A table of Young's modulus, formation energy and Debye temperature for crystals of space group Pm-3m

What follows is a table of 9 crystals of space group Pm-3m together with their Young's modulus, formation energy and Debye temperature. The values are not measured but calculated, using PBEsol as implemented in VASP.

```
crystal   Young's modulus (GPa)  formation energy (eV/atom)  elastic Debye temperature (K)
CaB6                     213.40                      -0.391                         894.83
Cr3AlN                   306.35                      -0.395                         663.57
Sc3AlN                   218.32                      -1.169                         658.60
AlFe3C                   271.32                      -0.238                         615.31
Na4H3F                    53.85                      -0.832                         493.26
Sc3TlC                   205.93                      -0.694                         461.03
BaPb3F8                   65.98                      -2.750                         237.63
BaPb3Se4                  63.71                      -0.894                         195.31
Cs3KF4                    31.00                      -2.655                         189.69
```

Among these crystals the Young's modulus is highest for Cr3AlN, at 306.35 GPa, and lowest for Cs3KF4, at 31.00 GPa. The Young's modulus and the Debye temperature tend to go together: where the Young's modulus is higher, the Debye temperature is mostly higher as well. The tendency does not hold everywhere. Compared with CaB6, AlFe3C has the higher Young's modulus (271.32 GPa against 213.40 GPa) but a Debye temperature that is lower, 615.31 K against 894.83 K. Among the 3 crystals that contain fluorine, the Young's modulus is 50.28 GPa on average, while the remaining crystals give a mean of 213.17 GPa.